## How point defects in crystals that contain cadmium compare in gap between filled and empty levels and maximum atomic spin moment

Using r2SCAN+D3(BJ)-ATM as implemented in the unnamed plane-wave code, we computed the gap between filled and empty levels and maximum atomic spin moment of 8 point defects in crystals that contain cadmium, and the table shows them side by side. All geometries had first been relaxed with r2SCAN, a different method from the one used here.

\begin{tabular}{lrrrr}
\hline
crystal & crystal structure & defect & gap between filled and empty levels (eV) & max. spin moment of an atom (μB) \\
\hline
Ti2ZnCdO6 & R3 & Zn vacancy, cell of 39 atoms & 0.00 & 0.14 \\
Al4CdP4Se & R3m & Al vacancy (site 4 of 4), cell of 39 atoms & 0.00 & 0.17 \\
BeCd3S4 & P-43m & Bi-doped, cell of 32 atoms & 0.00 & 0.20 \\
Zn2CdS3 & I-4m2 & As-doped, cell of 30 atoms & 0.53 & 0.25 \\
ZnCd6Se3S4 & R3m & Sb-doped, cell of 42 atoms & 0.00 & 0.30 \\
Mg2Cd3Se4S & Imm2 & As-doped, cell of 30 atoms & 0.48 & 0.42 \\
CdSe & wurtzite & far pair of Sn dopants, cell of 36 atoms & 0.03 & 0.46 \\
CdSnO3 & R-3 & N-doped, cell of 40 atoms & 1.32 & 0.72 \\
\hline
\end{tabular}

In most rows, maximum atomic spin moment and gap between filled and empty levels move together: a larger maximum atomic spin moment usually comes with a larger gap between filled and empty levels. The rule does not hold for every pair. CdSe (far pair of Sn dopants) has a larger maximum atomic spin moment than As-doped Zn2CdS3 (0.46 μB against 0.25 μB), yet a smaller gap between filled and empty levels (0.03 eV against 0.53 eV). The 3 crystals that contain zinc have a mean maximum atomic spin moment of 0.23 μB, against 0.39 μB for the rest. No other crystal in the table reaches the maximum atomic spin moment of N-doped CdSnO3, 0.72 μB, and none falls below that of the Zn vacancy in Ti2ZnCdO6, 0.14 μB.